Table of surface energy and mean nearest-neighbour distance for films that contain titanium

My calculations with PET-OMat-S in UPET gave the surface energy and mean nearest-neighbour distance of the 12 films that contain titanium shown in the table.

```
crystal	crystal structure	film	surface energy (J/m²)	mean nearest-neighbour distance (Å)
TiTaAlC(10-10)	P-3m1	13.3 Å	2.67	2.2918
TiCrC2(10-10)	R-3m	3.4 Å	2.47	1.9682
TiNi4W(100)	C2/m	15.4 Å	2.44	2.5316
Ti3Nb2N5(001)	Immm	15.2 Å	2.16	2.1099
Ti2AlMo(110)	Heusler	4.4 Å	1.95	2.6011
Ti3MoN2(010)	Imm2	8.4 Å	1.80	2.0144
Ti2SiGe(010)	P-6m2	3.5 Å	1.35	2.5029
TiGe2(001)	Fddd	11.0 Å	1.33	2.6159
TiNbGe4(010)	Amm2	9.3 Å	1.32	2.6266
ZrTiO4(010)	Pc	14.9 Å	0.89	1.9236
SrCaTi2O6(100)	I-42m	8.1 Å	0.87	2.0024
Rb2TiCl6(111)	Fm-3m	11.8 Å	0.04	2.6155
```

I could not find any clear relation between the mean nearest-neighbour distance and the surface energy in this table. The mean nearest-neighbour distance ranges from 1.9236 Å for ZrTiO4(010) to 2.6266 Å for TiNbGe4(010). TiNbGe4(010) and Rb2TiCl6(111) have nearly the same mean nearest-neighbour distance (2.6266 Å and 2.6155 Å), but their surface energies are clearly different, at 1.32 J/m² and 0.04 J/m².